## Point defects in crystals that contain chlorine: gap between filled and empty levels and maximum atomic spin moment

The table lists the gap between filled and empty levels and maximum atomic spin moment of 6 point defects in crystals that contain chlorine. All values were calculated with PBE+D3(BJ) in CP2K. The atomic positions and cell shapes were taken from a prior PBE relaxation.

```
crystal	crystal structure	defect	gap between filled and empty levels (eV)	max. spin moment of an atom (μB)
CsClO4	F-43m	Cs vacancy, cell of 23 atoms	0.00	0.08
K5Br2Cl3	C2/m	Br vacancy, cell of 29 atoms	0.05	0.19
BaCl2	fluorite	Cl interstitial, cell of 25 atoms	0.00	0.49
BaClF	P4/nmm	H interstitial, cell of 25 atoms	1.97	0.85
Na2HCl	C2/m	S-doped, +0.5% biaxial strain in the (10-10) plane, cell of 36 atoms	0.23	0.88
RbCl	R-3m	S-doped, +1% biaxial strain in the (111) plane, cell of 32 atoms	0.00	0.92
```

No clear trend links the maximum atomic spin moment to the gap between filled and empty levels here.